# Crystals that contain zinc: calculated volume per atom and formation energy

Using MACE-MPA-0 in MACE 0.3.16, we computed the volume per atom and formation energy of 12 crystals that contain zinc. The table summarizes what came out. Note for newcomers: the mean atomic mass column comes from the chemical formula, not from the calculations.

```
crystal,volume per atom (Å³),mean atomic mass (u),formation energy (eV/atom)
MgZn2Se3 (Immm),19.798,65.3,-0.69
ZnCdSe2 (P3m1),26.873,83.9,-0.66
Mg3ZnO4 (P4/mmm),9.797,25.3,-2.48
ZrZnSeO2 (P4/mmm),18.661,53.5,-1.75
ZnSiO3 (C2/m),9.890,28.3,-2.20
K4ZnP2 (R-3m),34.182,40.5,-0.41
CaZn2Sb2 (P-3m1),26.328,82.9,-0.46
Zn2AsBr (R-3m),21.100,71.4,-0.28
Zn2CdGeO4 (Pm),13.633,47.5,-1.32
ZnBeTeSe (P1),23.259,70.2,-0.52
MgZn2Hg2O5 (C2/m),12.247,63.6,-1.15
ZnPb3 (I4/mmm),28.559,171.7,0.12
```

Sorting by volume per atom and by formation energy gives broadly similar orders, since crystals with a larger volume per atom tend to have a higher formation energy. When ZnCdSe2 and Zn2AsBr are compared, the tendency is reversed: ZnCdSe2 has the larger volume per atom, 26.873 Å³ against 21.100 Å³, yet its formation energy is lower, -0.66 eV/atom against -0.28 eV/atom.